For this part of the work we calculated the maximum zone-centre phonon frequency without LO shift, density and Young's modulus of 15 crystals that contain zinc, using PBE as implemented in VASP 6.6.1, and the results are collected in the table below.

| crystal | structure | max. phonon at Γ, no LO shift (cm⁻¹) | density (g/cm³) | Young's modulus (GPa) |
|---|---|---|---|---|
| BaZn | CsCl type | 97 | 4.9 | 37.54 |
| ZnCdHgTe3 | Imm2 | 164 | 6.2 | 40.06 |
| Zn2Hg2SeS3 | Pm | 294 | 6.0 | 51.33 |
| Zn4HgTe5 | Imm2 | 177 | 5.9 | 52.01 |
| ZnHgSeS | Pmm2 | 248 | 6.2 | 54.30 |
| ZnCdSeS | Pmm2 | 255 | 4.9 | 57.35 |
| Zn3Cd2SeS4 | R3m | 318 | 4.5 | 61.79 |
| Zn4TeSe2S | I-4 | 269 | 5.0 | 69.27 |
| Zn2CuAg | P4/mmm | 176 | 8.6 | 76.27 |
| Y2ZnRh | P4/mmm | 178 | 6.7 | 80.22 |
| MgZnO2 | Cmmm | 571 | 3.9 | 97.40 |
| LiZn2Ru | Heusler | 387 | 7.2 | 102.86 |
| NaYZnN2 | I4mm | 775 | 4.4 | 111.82 |
| MgZn4O5 | R-3m | 568 | 6.0 | 178.00 |
| ZnGeN2 | R3m | 741 | 5.8 | 190.32 |

There is a general tendency for the Young's modulus to be higher where the maximum zone-centre phonon frequency without LO shift is higher, even if not every crystal follows it. The comparison between Zn2Hg2SeS3 and Zn2CuAg runs the other way. Although the maximum zone-centre phonon frequency without LO shift of Zn2Hg2SeS3 is higher, at 294 cm⁻¹ against 176 cm⁻¹, its Young's modulus is lower, at 51.33 GPa against 76.27 GPa. A further exception appears in the comparison of Zn3Cd2SeS4 with Y2ZnRh, where the higher maximum zone-centre phonon frequency without LO shift belongs to Zn3Cd2SeS4 (318 cm⁻¹ as opposed to 178 cm⁻¹) even though the Young's modulus of Zn3Cd2SeS4, 61.79 GPa, is lower than that of Y2ZnRh, 80.22 GPa.